## Calculated defect formation energy, maximum shift of a host atom and outward shift of the neighbours of rhodium vacancies

Below are 13 rhodium vacancies with their defect formation energy, maximum shift of a host atom and outward shift of the neighbours. All values come from MACE-MPA-0 calculations run in MACE 0.3.16.

```
crystal,crystal structure,defect,defect formation energy (eV),max. shift of a host atom (Å),mean outward shift of neighbours (Å)
Al2Rh,P4/mmm,"Rh vacancy, cell of 23 atoms",0.67,0.062,-0.04
Pt5Rh3,I4/mmm,"Rh vacancy (next to 10 Pt and 2 Rh), cell of 31 atoms",0.88,0.054,-0.04
Rh3Si2,P-3m1,"Rh vacancy (11-fold site), cell of 29 atoms",1.01,0.168,-0.04
Ga2RhRu,Heusler,"Rh vacancy, cell of 31 atoms",1.71,0.064,-0.06
Rh,P6_3/mmc,"Rh vacancy (site 2 of 2), cell of 35 atoms",1.79,0.041,-0.03
Al3NiPtRh,P4mm,"Rh vacancy, cell of 23 atoms",2.06,0.066,-0.06
Al4NiRhRu2,Pmm2,"Rh vacancy, cell of 31 atoms",2.30,0.080,-0.03
ScRh,CsCl type,"Rh vacancy, cell of 31 atoms",2.36,0.024,-0.02
Al2RhRu,P4/mmm,"Rh vacancy, cell of 31 atoms",2.37,0.041,-0.04
TaCo2Rh,P4/mmm,"Rh vacancy, cell of 31 atoms",2.67,0.069,-0.04
LaLuRh6B4,P6/mmm,"Rh vacancy, cell of 35 atoms",2.82,0.157,-0.02
LaRh3B2,P6/mmm,"Rh vacancy, cell of 35 atoms",2.87,0.096,0.02
Rh3IrO8,C2/m,"Rh vacancy (site 2 of 2), cell of 23 atoms",4.15,0.191,0.15
```

Across the table the defect formation energy ranges from 0.67 eV for the Rh vacancy in Al2Rh to 4.15 eV for the Rh vacancy in Rh3IrO8. The outward shift of the neighbours and the defect formation energy tend to rise together: where the outward shift of the neighbours is larger, the defect formation energy is usually higher. The Rh vacancy in Al2Rh and the Rh vacancy in Al3NiPtRh break the pattern. The Rh vacancy in Al2Rh has the larger outward shift of the neighbours, -0.04 Å to -0.06 Å, but its defect formation energy is lower, 0.67 eV to 2.06 eV. Energies of the neutral defects here are computed for atoms taken from or given to the pure elements.